Crystals that contain cadmium: calculated effective electron mass and minimum direct gap

Using LDA calculations run in CP2K, the effective electron mass and minimum direct gap were determined for 15 crystals that contain cadmium. The results are shown below. The crystal structures used here had been relaxed beforehand with PBE.

| crystal | structure | electron mass (mₑ) | minimum direct gap (eV) |
|---|---|---|---|
| Ca2ZnCdO4 | Pm | 0.320 | 1.5 |
| Cd3PbTe2Se2 | Pm | 0.267 | 0.9 |
| LaYCdO4 | I4mm | 0.619 | 2.0 |
| MgZn2CdO4 | Pm | 0.139 | 0.6 |
| GaInCdO4 | Imma | 0.145 | 0.9 |
| AlInCdO4 | Imma | 0.201 | 1.3 |
| Mg3CdGe4O8 | Pm | 0.682 | 1.3 |
| ZnCdSn2O6 | R3 | 0.143 | 1.0 |
| Mg2ZnCdO4 | Pm | 0.218 | 1.0 |
| Cd4B3SbO10 | Cm | 0.864 | 2.5 |
| LaTlCdMoO6 | F-43m | 1.125 | 2.4 |
| AlIn3Cd2O8 | R-3m | 0.164 | 0.9 |
| Ca2Zn2CdO5 | R3m | 0.249 | 0.9 |
| ScInCdO4 | R3m | 0.220 | 1.1 |
| CdS | P6_3mc | 0.084 | 0.7 |

At 1.125 mₑ, the effective electron mass of LaTlCdMoO6 is largest among these crystals, and at 0.084 mₑ, that of CdS is smallest. On the whole, the minimum direct gap follows the effective electron mass, with crystals of larger effective electron mass mostly showing a larger minimum direct gap. A counterexample is provided by Cd3PbTe2Se2, whose effective electron mass of 0.267 mₑ is larger than the 0.201 mₑ of AlInCdO4, while its minimum direct gap of 0.9 eV is smaller than that of AlInCdO4, which is 1.3 eV. Another such case concerns Ca2Zn2CdO5 and ZnCdSn2O6. Of the two, Ca2Zn2CdO5 has the larger effective electron mass, 0.249 mₑ as opposed to 0.143 mₑ. Even so, its minimum direct gap is smaller, with 0.9 eV for Ca2Zn2CdO5 and 1.0 eV for ZnCdSn2O6.